A table of formation energy, density and volume per atom for crystals that contain zinc

The table we put together listed the formation energy, density and volume per atom of 10 crystals that contain zinc, all calculated with SevenNet-0 in SevenNet.

```
crystal             formation energy (eV/atom)  density (g/cm³)  volume per atom (Å³)
HfZnO3 (R-3)                           -2.6338            8.172                11.861
Mg2ZnCdO4 (P4/mmm)                     -1.8611            5.442                11.075
ZnF2 (fluorite)                        -2.1564            5.314                10.769
Zn4GeO5 (R3m)                          -1.3144            5.249                13.101
CaZn5O6 (R3)                           -1.6928            4.877                13.138
MnZnAl9Mo (P-6m2)                      -0.1608            4.049                15.689
CaMgZn2O4 (P-42m)                      -2.0615            3.931                13.683
MnZnCrAl9 (P-6m2)                      -0.1020            3.762                15.272
Mg3ZnS4 (Cmmm)                         -1.1837            3.156                17.531
ZnSO4 (F-43m)                          -1.3980            2.218                20.146
```

As a tendency rather than a strict rule, the crystals with the larger volumes per atom had the lower densities. HfZnO3 and ZnF2 were among the cases that broke the trend. With 11.861 Å³, HfZnO3 had a volume per atom that was larger than the 10.769 Å³ of ZnF2, and still its density of 8.172 g/cm³ was higher than the 5.314 g/cm³ of ZnF2. We saw that HfZnO3 was denser than ZnF2 despite the larger volume per atom. Its atoms were simply heavier on average, at 58.37 u versus 34.46 u. For volume per atom, the range ran from 10.769 Å³ for ZnF2 up to 20.146 Å³ for ZnSO4.